### On the density of states near the Fermi level, mean nearest-neighbour distance and work function of films that contain tin

For 12 films that contain tin, the density of states near the Fermi level, mean nearest-neighbour distance and work function were calculated with PBE using GPAW 26.7.0, and the results are given in the following table.

```
crystal	crystal structure	film	DOS within 0.2 eV of the Fermi level (states/eV per atom)	mean nearest-neighbour distance (Å)	work function (eV)
BaSn(001)	Cmcm	4.7 Å	1.28	3.2380	2.62
Ti2SiSn(100)	Pmn2_1	7.6 Å	0.79	2.6213	4.03
MnGeSn(100)	P4/nmm	8.6 Å	0.73	2.5368	4.35
NaSn2As2(11-20)	R-3m	8.1 Å	0.60	2.7445	4.44
GaSn(100)	I-4m2	11.1 Å	0.52	2.8570	4.09
Ga4Au3Sn8(001)	–	10 Å, Ga at the surface	0.50	2.7107	4.04
CdCu2Sn(11-20)	P-6m2	8.4 Å	0.49	2.5849	4.29
AuPtSn8(010)	C222	11.8 Å	0.46	2.8115	4.03
SiSn(100)	I-4m2	16.1 Å	0.42	2.7515	4.14
CuAuSn(001)	–	13 Å, Sn at the surface	0.34	2.7561	4.50
LiAuSn(10-10)	–	8 Å, Sn at the surface	0.31	2.8303	4.53
Cu2AgSn(010)	P2_1/m	9.0 Å	0.29	2.6749	4.48
```

The highest density of states near the Fermi level in the table was that of BaSn(001) (1.28 states/eV per atom), and the lowest was that of Cu2AgSn(010) (0.29 states/eV per atom). The density of states near the Fermi level and the work function generally moved in opposite directions: a higher density of states near the Fermi level mostly went with a smaller work function. One exception was MnGeSn(100), whose density of states near the Fermi level of 0.73 states/eV per atom was higher than the 0.46 states/eV per atom of AuPtSn8(010), while its work function, 4.35 eV, was larger than that of AuPtSn8(010), 4.03 eV. A further exception was NaSn2As2(11-20): its density of states near the Fermi level of 0.60 states/eV per atom was higher than that of SiSn(100) (0.42 states/eV per atom), yet its work function (4.44 eV) was larger than the 4.14 eV found for SiSn(100). For the 3 crystals in the table that contain copper, the density of states near the Fermi level averaged 0.37 states/eV per atom. The remaining crystals averaged 0.62 states/eV per atom.